### Net spin moments per atom across crystals that contain oxygen

We calculated the net spin moments per atom of 11 crystals that contain oxygen with PBE, using GPAW, and collected the results in the table below. The crystal structures were relaxed beforehand with PBEsol. The mean atomic mass is not a calculated result. It follows from the formula.

| crystal | structure | net moment per atom (μB) | mean atomic mass (u) |
|---|---|---|---|
| FeRuBi2O6 | R3 | 0.38 | 67.09 |
| Hf2TiMoO8 | P-4m2 | 0.16 | 52.40 |
| HfVO4 | P2_1 | 0.17 | 48.90 |
| HfTiMo2O8 | P2/m | 0.33 | 45.52 |
| Nb2VMoO8 | Pm | 0.17 | 38.39 |
| BaMoP2O8 | P-3m1 | 0.17 | 35.27 |
| TiNi4GeO8 | F-43m | 0.57 | 34.52 |
| MgCo4O5 | I-4 | 1.20 | 34.00 |
| NaMnO2 | P-1 | 0.00 | 27.48 |
| TiVO4 | P2_1/c | 0.17 | 27.13 |
| Ni2P2O7 | P2_1/c | 0.36 | 26.48 |

The range of net spin moment per atom runs from 0.00 μB for NaMnO2 up to 1.20 μB for MgCo4O5. The mean atomic mass does not follow the net spin moment per atom in any clear way.